**Maximum atomic spin moments of crystals with the rock-salt structure**

For 6 crystals with the rock-salt structure we have calculated the maximum atomic spin moments with revPBE, and the runs were done in PySCF 2.15.1. The results are tabulated below. The crystal structures had been relaxed beforehand with PBE. No calculation was needed for the mean atomic mass, which is fixed by the formula.

```
crystal	max. spin moment of an atom (μB)	mean atomic mass (u)
EuTe	7.0	140
EuSe	7.0	115
HoS	3.5	98
EuS	7.1	92
EuO	7.1	84
FeO	3.7	36
```

As far as this table goes, knowing the mean atomic mass of a crystal tells one little about its maximum atomic spin moment.